Computed density of states near the Fermi level and work function of films with (100) faces

The table lists the density of states near the Fermi level and work function of 18 films with (100) faces, calculated with rev-vdW-DF2 in CP2K. These calculations use structures previously relaxed with PBEsol.

\begin{tabular}{lrrrr}
\hline
crystal & crystal structure & film & DOS within 0.2 eV of the Fermi level (states/eV per atom) & work function (eV) \\
\hline
Si2GeSnC2(100) & Imm2 & 9.3 Å & 0.24 & 4.50 \\
HfGeTe(100) & P4/nmm & 7.7 Å & 0.26 & 4.49 \\
PtSi(100) & – & 8 Å, Si at the surface & 0.36 & 5.17 \\
PdSi(100) & Pnma & 8.3 Å & 0.39 & 5.02 \\
AlSb(100) & I-4m2 & 16.3 Å & 0.39 & 4.24 \\
Al3Ni2Pt(100) & Cmmm & 8.3 Å & 0.44 & 5.04 \\
ZrPtSi2(100) & Pmn2\_1 & 6.1 Å & 0.50 & 4.57 \\
YNi2B2C(100) & I4/mmm & 3.5 Å & 0.51 & 4.56 \\
BaCu2As2(100) & I4/mmm & 6.3 Å & 0.52 & 4.00 \\
TaNbN2(100) & Imm2 & 5.9 Å & 0.62 & 4.43 \\
WMoN2(100) & Imm2 & 7.1 Å & 0.64 & 4.70 \\
TiO(100) & C2/m & 5.3 Å & 0.66 & 3.00 \\
TiNbSi4(100) & Amm2 & 5.3 Å & 0.68 & 4.80 \\
Hf3Ta2NbSi4(100) & – & 14 Å, Nb at the surface & 0.75 & 4.54 \\
Ti2SeS(100) & Imm2 & 9.9 Å & 0.75 & 3.88 \\
IrSi(100) & Pnma & 5.5 Å & 0.94 & 5.41 \\
TaW(100) & – & 11 Å, W at the surface & 0.95 & 4.27 \\
Hf3Ge2(100) & P4/mbm & 3.5 Å & 1.38 & 4.15 \\
\hline
\end{tabular}

In this set the work function does not follow the density of states near the Fermi level in any clear way. At 1.38 states/eV per atom, the density of states near the Fermi level of Hf3Ge2(100) is the highest in the set. Si2GeSnC2(100) has the lowest, 0.24 states/eV per atom. With a density of states near the Fermi level of 0.94 states/eV per atom for IrSi(100) and 0.95 states/eV per atom for TaW(100), the two match closely, yet their work functions differ clearly: 5.41 eV against 4.27 eV.